Listed in this table are 10 films with (010) faces that contain oxygen, together with their surface energy, density of states near the Fermi level and work function. All values were calculated with PBEsol using Quantum ESPRESSO 7.5.

\begin{tabular}{lrrrrr}
\hline
crystal & crystal structure & film & surface energy (J/m²) & DOS within 0.2 eV of the Fermi level (states/eV per atom) & work function (eV) \\
\hline
PtRhO4(010) & Cmmm & 9.6 Å & 1.09 & 0.574 & 6.55 \\
TiIrO4(010) & P2\_1/c & 7.3 Å & 1.65 & 0.438 & 6.08 \\
TiIr2WO8(010) & Immm & 9.7 Å & 1.57 & 0.671 & 5.52 \\
RuWO4(010) & Cmmm & 6.8 Å & 1.22 & 0.548 & 5.50 \\
TaCrO4(010) & Cmmm & 13.1 Å & 0.69 & 0.136 & 5.21 \\
IrWO4(010) & Cmmm & 13.4 Å & 1.04 & 0.354 & 4.88 \\
WMoO5(010) & Amm2 & 3.7 Å & 0.61 & 0.347 & 4.80 \\
TaNbW2O8(010) & Cmm2 & 10.5 Å & 1.52 & 0.414 & 4.43 \\
NbVO4(010) & Pmma & 3.9 Å & 0.47 & 0.291 & 4.19 \\
Li2CuO2(010) & Immm & 7.4 Å & 0.68 & 0.658 & 3.13 \\
\hline
\end{tabular}

In general, a larger work function is accompanied by a higher surface energy, though the relation is not strict. Compare TaCrO4(010) and TaNbW2O8(010): the work function is larger for TaCrO4(010) (5.21 eV against 4.43 eV), whereas the surface energy of TaCrO4(010) is lower (0.69 J/m² against 1.52 J/m²). This does not follow the tendency. The values of work function lie between 3.13 eV, found for Li2CuO2(010), and 6.55 eV, found for PtRhO4(010).